# The volume per atom and density of states near the Fermi level of crystals of space group P6/mmm

For 12 crystals of space group P6/mmm, the volume per atom and density of states near the Fermi level were calculated with r2SCAN using VASP, and the results are collected in the following table.

<table>
<tr><th>crystal</th><th>volume per atom (Å³)</th><th>DOS within 0.2 eV of the Fermi level (states/eV per atom)</th></tr>
<tr><td>Ta</td><td>18.45</td><td>0.97</td></tr>
<tr><td>ThCo2H2</td><td>11.07</td><td>0.69</td></tr>
<tr><td>LuSi2</td><td>18.01</td><td>0.54</td></tr>
<tr><td>NbAu2</td><td>17.23</td><td>0.30</td></tr>
<tr><td>IrPb</td><td>21.47</td><td>0.33</td></tr>
<tr><td>SiSb</td><td>22.62</td><td>0.46</td></tr>
<tr><td>Zr4Al3</td><td>19.70</td><td>0.45</td></tr>
<tr><td>LaPd5</td><td>18.47</td><td>0.80</td></tr>
<tr><td>TaP2</td><td>14.62</td><td>0.59</td></tr>
<tr><td>YC2</td><td>10.94</td><td>0.42</td></tr>
<tr><td>SrAu2</td><td>25.47</td><td>0.30</td></tr>
<tr><td>HfC2</td><td>9.60</td><td>0.26</td></tr>
</table>

The density of states near the Fermi level ranges from 0.26 states/eV per atom for HfC2 to 0.97 states/eV per atom for Ta. Sorting the crystals by density of states near the Fermi level reveals no consistent pattern in their volume per atom.